**Calculated longitudinal speed of sound, Young's modulus, Poisson's ratio and transverse speed of sound for crystals of space group Cmc2_1 that contain oxygen**

The table below lists the longitudinal speed of sound, Young's modulus, Poisson's ratio and transverse speed of sound of 13 crystals of space group Cmc2_1 that contain oxygen, which I calculated with MACE-MPA-0 in MACE.

| crystal | longitudinal speed of sound (km/s) | Young's modulus (GPa) | Poisson's ratio | transverse speed of sound (km/s) |
|---|---|---|---|---|
| Si3N2O3 | 10.22 | 265.7 | 0.31 | 5.35 |
| Sc2SiO5 | 8.64 | 189.1 | 0.31 | 4.53 |
| Sc2HfO5 | 6.82 | 176.8 | 0.31 | 3.58 |
| Ge3N2O3 | 6.61 | 176.7 | 0.30 | 3.55 |
| Sc2NbO5 | 7.27 | 137.5 | 0.34 | 3.55 |
| Ge2N2O | 5.79 | 125.6 | 0.24 | 3.37 |
| Ti2N2O | 6.16 | 68.7 | 0.34 | 3.06 |
| Ga4CO4 | 5.30 | 103.0 | 0.28 | 2.94 |
| La2ZrTiO7 | 5.55 | 117.9 | 0.33 | 2.80 |
| Li2SnO3 | 4.75 | 69.8 | 0.29 | 2.60 |
| MgZnCd2O4 | 5.07 | 76.9 | 0.37 | 2.27 |
| Li2PbO3 | 4.16 | 75.4 | 0.29 | 2.26 |
| Zn3TeO2 | 4.44 | 73.4 | 0.35 | 2.12 |

Sorting by transverse speed of sound roughly sorts by Young's modulus too, since higher transverse speeds of sound tend to come with higher Young's moduli. Ti2N2O and MgZnCd2O4 go against this. Ti2N2O has the higher transverse speed of sound of the two, 3.06 km/s compared with 2.27 km/s, but its Young's modulus, 68.7 GPa, is lower than the 76.9 GPa of MgZnCd2O4.

Taking only the 3 crystals that contain scandium, I get a mean Young's modulus of 167.8 GPa, against 115.3 GPa for all other entries. I get the highest Young's modulus for Si3N2O3, at 265.7 GPa, and the lowest Young's modulus for Ti2N2O, at 68.7 GPa.